## Table of density of states near the Fermi level and mean nearest-neighbour distance for films with (311) faces

The following table reports calculated density of states near the Fermi level and mean nearest-neighbour distance for 7 films with (311) faces. The calculations were made with r2SCAN, and VASP was used throughout.

```
crystal     crystal structure                     film  DOS within 0.2 eV of the Fermi level (states/eV per atom)  mean nearest-neighbour distance (Å)
Ag(311)                     –  10 Å, Ag at the surface                                                      0.262                                 2.82
AlAg3(311)                  –  10 Å, Al at the surface                                                      0.334                                 2.68
Cu3Pt(311)         Cu3Au type                    4.4 Å                                                      0.384                                 2.48
Ag3Pt(311)                  –  10 Å, Pt at the surface                                                      0.409                                 2.74
Mg(311)                   fcc                    9.5 Å                                                      0.486                                 3.10
Al2Pd(311)       antifluorite                    5.3 Å                                                      0.629                                 2.48
Ta(311)                   bcc                    6.4 Å                                                      1.174                                 2.70
```

The values of density of states near the Fermi level lie between 0.262 states/eV per atom, found for Ag(311), and 1.174 states/eV per atom, found for Ta(311). The values of the mean nearest-neighbour distance and those of the density of states near the Fermi level vary independently of one another, as far as this table shows. A similar mean nearest-neighbour distance, 2.68 Å for AlAg3(311) and 2.70 Å for Ta(311), is accompanied here by a distinct difference in density of states near the Fermi level, 0.334 states/eV per atom as compared with 1.174 states/eV per atom.